The bulk modulus and lattice parameter a given here for 6 crystals of space group I4/mmm are results of rev-vdW-DF2 calculations run in CP2K. Unlike the other columns, the mean atomic mass is not calculated but taken from the formula.

| crystal | bulk modulus (GPa) | a (Å) | mean atomic mass (u) |
|---|---|---|---|
| TaPt2 | 265 | 3.394 | 190 |
| Cd5Te4Se | 51 | 4.280 | 115 |
| Hg5Te4Se | 49 | 4.301 | 159 |
| BaPd2P2 | 90 | 4.401 | 82 |
| HgCl | 22 | 4.475 | 118 |
| Sn5Te4Se | 42 | 4.519 | 118 |

In general, the bulk modulus is lower where the lattice parameter a is larger. An exception appears when BaPd2P2 is compared with Cd5Te4Se. With a lattice parameter a of 4.401 Å against 4.280 Å, BaPd2P2 has the larger lattice parameter a, while its bulk modulus (90 GPa) is higher than that of Cd5Te4Se (51 GPa). Averaged over the 3 crystals that contain selenium, the bulk modulus is 47 GPa. The remaining crystals average 126 GPa. Of all entries, TaPt2 has the highest bulk modulus (265 GPa) and HgCl the lowest bulk modulus (22 GPa).